## Computed values for crystals of space group Cmmm: bulk modulus and Young's modulus

Using SevenNet-0 as implemented in SevenNet, the bulk modulus and Young's modulus were computed for 13 crystals of space group Cmmm. The table summarizes these values.

\begin{tabular}{lrr}
\hline
crystal & bulk modulus (GPa) & Young's modulus (GPa) \\
\hline
NbAsO4 & 129.3 & 164.8 \\
Fe2CoPt & 91.7 & 151.1 \\
Cr3MoO8 & 163.9 & 150.8 \\
Sc4GaInBi2N8 & 183.7 & 219.6 \\
GePbO4 & 142.2 & 160.2 \\
Zr3HfN4 & 266.8 & 262.4 \\
TaPO4 & 279.6 & 218.4 \\
Nb3VO8 & 185.2 & 153.7 \\
TiGeO4 & 190.5 & 269.3 \\
Ta2IrRuO8 & 225.5 & 174.6 \\
GeSnTe2O2 & 64.9 & 64.7 \\
Bi4TeSeO4 & 70.4 & 77.4 \\
YSc2InN4 & 178.6 & 206.4 \\
\hline
\end{tabular}

The values of bulk modulus span the interval between GeSnTe2O2, at 64.9 GPa, and TaPO4, at 279.6 GPa. A higher bulk modulus usually goes together with a higher Young's modulus in this table. The comparison of TaPO4 with TiGeO4 runs against this pattern. Although TaPO4 has a higher bulk modulus (279.6 GPa versus 190.5 GPa), its Young's modulus of 218.4 GPa is lower than that of TiGeO4 (269.3 GPa). Likewise, Ta2IrRuO8 has a higher bulk modulus than Sc4GaInBi2N8 (225.5 GPa and 183.7 GPa, respectively), and yet its Young's modulus is lower, with 174.6 GPa compared with 219.6 GPa.